**Density of states near the Fermi level, substitution energy and change in volume per atom computed for a set of point defects in crystals that contain silicon**

Below are the calculated density of states near the Fermi level, substitution energy and change in volume per atom of 15 point defects in crystals that contain silicon. The calculations used PBEsol as implemented in the unnamed code.

| crystal | crystal structure | defect | DOS within 0.4 eV of the Fermi level (states/eV per atom) | substitution energy (eV) | change in volume (%) |
|---|---|---|---|---|---|
| Ti4Si5Ge3 | C2 | Sb-doped, cell of 36 atoms | 0.3 | 0.75 | 1.4 |
| Ti6SiGe2 | P-62m | Sb-doped, cell of 54 atoms | 0.7 | 1.40 | 1.1 |
| NiSi | P2_13 | C-doped, cell of 32 atoms | 0.3 | 3.82 | −1.5 |
| Co3Ru2Si5 | P4/mmm | Ni-doped, cell of 40 atoms | 0.5 | 0.29 | 0.2 |
| ZrTi3Si8 | Amm2 | Al-doped, cell of 36 atoms | 0.3 | 0.41 | 0.4 |
| Ni2Si3 | P6_3/mmc | Pt-doped, cell of 30 atoms | 0.3 | −0.14 | 2.0 |
| Hf5Si3 | P6_3/mcm | Ge-doped, cell of 48 atoms | 0.5 | 0.14 | 0.2 |
| Ti2Si3Ge | P2 | As-doped, cell of 36 atoms | 0.3 | −0.31 | −0.1 |
| Ti6AlSiC4 | P-6m2 | O-doped, cell of 48 atoms | 0.3 | −3.79 | −0.5 |
| SiGeSn2 | P3m1 | Bi-doped, cell of 32 atoms | 0.2 | 0.76 | 1.1 |
| Zr2PtIr3Si4 | P-4m2 | Ti-doped, cell of 30 atoms | 0.4 | 1.23 | −0.5 |
| Si3C | Imm2 | B-doped, cell of 32 atoms | 0.1 | 0.82 | −2.8 |
| TaNb2SiC4 | P3m1 | B-doped, cell of 32 atoms | 0.4 | 0.70 | 0.7 |
| CsEuSi4 | Pmmm | In-doped, cell of 24 atoms | 1.4 | 0.31 | 2.0 |
| WSiGe | C2/m | In-doped, cell of 36 atoms | 0.2 | 1.31 | 1.2 |

Knowing the density of states near the Fermi level of a crystal in this set says little about its substitution energy. Of the crystals in the table, 3 contain carbon. Their mean substitution energy is −0.76 eV, against 0.83 eV for the others.